The following table reports calculated lattice parameter a, bulk modulus and Debye temperature for 6 crystals of space group Fm-3m that contain iodine. The calculations were made with PET-MAD-S 1.6, and UPET 0.3.1 was used throughout.

| crystal | a (Å) | bulk modulus (GPa) | elastic Debye temperature (K) |
|---|---|---|---|
| Cs2SnI6 | 11.7382 | 10 | 91 |
| Cs2HfI6 | 11.7181 | 11 | 98 |
| Cs2PtI6 | 11.5128 | 9 | 101 |
| K2SnI6 | 11.5314 | 12 | 103 |
| Rb2PtI6 | 11.3369 | 11 | 106 |
| Cs2CdPbI6 | 12.2876 | 18 | 116 |

Taken as a whole, the table shows a higher Debye temperature for crystals whose bulk modulus is higher. An exception is found in Cs2SnI6 and Cs2PtI6. The bulk modulus of Cs2SnI6 is higher (10 GPa against 9 GPa), but its Debye temperature, at 91 K, is lower than that of Cs2PtI6, at 101 K. At the upper end of the range in Debye temperature stands Cs2CdPbI6, with 116 K. At the lower end stands Cs2SnI6, with 91 K.